Each row gives shear modulus, formation energy and mean nearest-neighbour distance for one of 18 crystals that contain beryllium. The values come from MACE-MPA-0+D3(BJ) calculations in MACE 0.3.16.

| crystal | structure | shear modulus (GPa) | formation energy (eV/atom) | mean nearest-neighbour distance (Å) |
|---|---|---|---|---|
| BeSnAs2 | R3m | 30.63 | -0.07 | 2.37 |
| ZnBeHgTe3 | Cm | 20.28 | -0.23 | 2.54 |
| BeCd2HgTe4 | Pmm2 | 13.94 | -0.24 | 2.64 |
| ZnBe3Te3S | R3m | 33.42 | -0.44 | 2.30 |
| ZnBe3Te2SeS | Cm | 36.01 | -0.53 | 2.27 |
| Zn2Be3Cd2Se7 | R3m | 25.15 | -0.60 | 2.33 |
| BeSnS2 | Cm | 20.37 | -0.61 | 2.20 |
| BeCd2HgS4 | Pmm2 | 19.73 | -0.63 | 2.31 |
| ZnBe3TeSe2S | Cm | 38.69 | -0.64 | 2.23 |
| BeCd3Se2S2 | Cmm2 | 19.20 | -0.67 | 2.32 |
| Zn3Be2HgS6 | P3m1 | 29.39 | -0.77 | 2.24 |
| ZnBe3Se3S | R3m | 44.59 | -0.80 | 2.20 |
| Zn2Be3Cd2S7 | R3m | 29.59 | -0.83 | 2.20 |
| Be4I5Br3 | P1 | 8.08 | -1.00 | 2.29 |
| Zn3Be2O5 | Imm2 | 64.29 | -2.02 | 1.77 |
| MgZn2Be2O5 | Cm | 62.31 | -2.27 | 1.76 |
| ZnBe6CdO8 | Imm2 | 53.87 | -2.31 | 1.66 |
| Mg3Be2O5 | Imm2 | 57.05 | -2.75 | 1.77 |

- Zn3Be2O5 has the highest shear modulus in the table, at 64.29 GPa. Be4I5Br3 has the lowest, at 8.08 GPa.
- The shear modulus and the mean nearest-neighbour distance tend to move in opposite directions in this table.
- BeSnAs2 and Be4I5Br3 go against this tendency. BeSnAs2 has the higher shear modulus of the two (30.63 GPa against 8.08 GPa). Yet its mean nearest-neighbour distance is larger: 2.37 Å against 2.29 Å.
- The mean shear modulus is 59.38 GPa for crystals that contain oxygen, of which there are 4. For the rest it is 26.36 GPa.

Whether every crystal here can be made is not shown by these calculations. Some are known only on paper.